## Distance to the site's neighbours and change in volume per atom of point defects in crystals that contain carbon

Below are the calculated distance to the site's neighbours and change in volume per atom of 12 point defects in crystals that contain carbon. The calculations used SevenNet-0+D3(BJ) as implemented in SevenNet 0.13.0.

```
crystal    crystal structure                      defect  mean distance to neighbours (Å)  change in volume (%)
BaCd2TeC                P3m1  Br-doped, cell of 30 atoms                           3.3342                 -0.11
SrC2                  I4/mmm  La-doped, cell of 24 atoms                           2.8420                 -1.44
Si2Ge2SnC               P3m1  Bi-doped, cell of 24 atoms                           2.7065                  2.36
SiC                      R3m                    14.3% Bi                           2.2750                 10.36
Si7SnC8                   Cm   P-doped, cell of 32 atoms                           2.1990                  3.47
TiSiC2                P6_3mc  Sc-doped, cell of 32 atoms                           2.1551                  1.22
ZnGeSeC           I2_12_12_1                    12.5% Li                           2.1382                  0.28
GeC                   P6_3mc  Sb-doped, cell of 36 atoms                           2.1076                  1.88
Si5SnC6                   R3                      20% Sb                           2.0970                  8.95
TiSi6C7                  R3m                     14.3% B                           2.0377                  3.25
TiSi5C6                 P3m1                     16.7% N                           1.9361                 -1.72
SiC2N4                 Pn-3m  Ga-doped, cell of 56 atoms                           1.8784                  2.65
```

Within this set, there is no evident tendency linking distance to the site's neighbours with change in volume per atom. Separating the table into crystals that contain silicon and those that do not gives mean distances to the site's neighbours of 2.1606 Å for the 8 in the first group and 2.6055 Å for the rest. In distance to the site's neighbours, the table spans from Ga-doped SiC2N4, at 1.8784 Å, up to Br-doped BaCd2TeC, at 3.3342 Å. For Sb-doped GeC and Si5SnC6 with 20% Sb, the distance to the site's neighbours is nearly equal (2.1076 Å against 2.0970 Å), whereas the change in volume per atom differs markedly (1.88 % against 8.95 %).